**Computed formation energy and effective hole mass of crystals of space group P3m1**

The table lists the formation energy and effective hole mass of 8 crystals of space group P3m1, calculated with PBE in VASP.

```
crystal     formation energy (eV/atom)  hole mass (mₑ)
La2YAlO6                         -3.05             3.2
ScAl4BN6                         -1.17             0.9
Y3Al2InN6                        -1.03             0.5
Mg2Cd4Se5S                       -0.83             0.3
Al3Ga2InN6                       -0.78             0.7
Zn4SeS3                          -0.77             0.4
GaB2PN2                          -0.35             0.4
Ga6As5P                          -0.34             0.1
```

Crystals with a larger effective hole mass mostly have a lower formation energy. Zn4SeS3 and Mg2Cd4Se5S go the other way. Zn4SeS3 has the larger effective hole mass, 0.4 mₑ against 0.3 mₑ, and still its formation energy is higher, -0.77 eV/atom against -0.83 eV/atom.